### Band gaps for crystals of space group P-3m1

For 10 crystals of space group P-3m1 we calculated the band gaps with PW91 in PySCF. The values are set out in the following table. Before these calculations, all structures had been relaxed using PBE. The mean atomic mass column comes from the formula alone and involves no calculation. Measured band gaps are usually larger than those obtained with PW91.

```
crystal    mean atomic mass (u)  band gap (eV)
Sc2GaN3                      34          0.832
NbMoN2                       54          0.000
Rb2PdC2                      60          1.539
La2O3                        65          3.839
SiSn                         73          0.000
Cs3Sb2Br9                    97          2.060
GeSn2                       103          0.000
Cs3Bi2Br9                   110          2.616
CrWSb2                      120          0.000
WMoSb2                      131          0.000
```

The mean atomic mass shows no clear dependence on the band gap in these results.